## Crystals that contain lead: elastic constant C44 and longitudinal speed of sound

The table below lists the elastic constant C44 and longitudinal speed of sound of 9 crystals that contain lead, all calculated with PBEsol in VASP.

```json
[
  {"crystal": "BaPbO2 (R-3m)", "C44 (GPa)": 11, "longitudinal speed of sound (km/s)": 3.16},
  {"crystal": "GeSn2Pb (P-4m2)", "C44 (GPa)": 25, "longitudinal speed of sound (km/s)": 3.23},
  {"crystal": "Ni3Pb2Se2 (R-3m)", "C44 (GPa)": 38, "longitudinal speed of sound (km/s)": 3.33},
  {"crystal": "Ga2PbH2 (P-3m1)", "C44 (GPa)": 31, "longitudinal speed of sound (km/s)": 3.36},
  {"crystal": "Pb6SeS5 (P-3m1)", "C44 (GPa)": 50, "longitudinal speed of sound (km/s)": 3.60},
  {"crystal": "CdPbO3 (R-3)", "C44 (GPa)": 31, "longitudinal speed of sound (km/s)": 4.49},
  {"crystal": "CuPbO2 (P4/mmm)", "C44 (GPa)": 38, "longitudinal speed of sound (km/s)": 4.51},
  {"crystal": "Zr2HfPb3O9 (P3m1)", "C44 (GPa)": 48, "longitudinal speed of sound (km/s)": 4.96},
  {"crystal": "Sc3PbB (Pm-3m)", "C44 (GPa)": 62, "longitudinal speed of sound (km/s)": 5.50}
]
```

The highest longitudinal speed of sound in the table belongs to Sc3PbB (5.50 km/s), and the lowest to BaPbO2 (3.16 km/s). There is a general tendency for the longitudinal speed of sound to be higher in crystals whose elastic constant C44 is higher, with some exceptions. The tendency does not hold for Ni3Pb2Se2 and CdPbO3. Although the elastic constant C44 of Ni3Pb2Se2 is higher (38 GPa against 31 GPa), its longitudinal speed of sound is lower than that of CdPbO3 (3.33 km/s against 4.49 km/s). Likewise, Pb6SeS5 has a higher elastic constant C44 than CuPbO2, with 50 GPa against 38 GPa, and still its longitudinal speed of sound of 3.60 km/s is lower than the 4.51 km/s found for CuPbO2.